## Values of volume per atom and density in crystals of three elements

This entry gives the calculated volume per atom and density for 8 crystals of three elements, obtained with PBE in CP2K 2026.2. The formula of each crystal fixes its mean atomic mass, so this column is not a calculated result.

```
crystal                    mean atomic mass (u)  volume per atom (Å³)  density (g/cm³)
SiGe5P8 (Pm)                              45.64                23.496             3.23
NaTaS3 (cubic perovskite)                 60.02                22.466             4.44
InAlSb2 (R3m)                             96.33                33.511             4.77
Co3NiSi8 (R-3m)                           38.35                12.917             4.93
Co2NiS4 (spinel)                          43.54                14.608             4.95
YNbO4 (Pmn2_1)                            40.97                13.177             5.16
Ag3BSe3 (R-3c)                            81.62                24.447             5.54
LaTaO4 (I-4m2)                            63.98                16.381             6.49
```

The volume per atom ranges from 12.917 Å³ for Co3NiSi8 to 33.511 Å³ for InAlSb2. As a rule, the volume per atom is larger where the mean atomic mass is higher, with some exceptions. Against the trend, the volume per atom of LaTaO4 is smaller than that of SiGe5P8, 16.381 Å³ against 23.496 Å³, although its mean atomic mass is higher, 63.98 u against 45.64 u.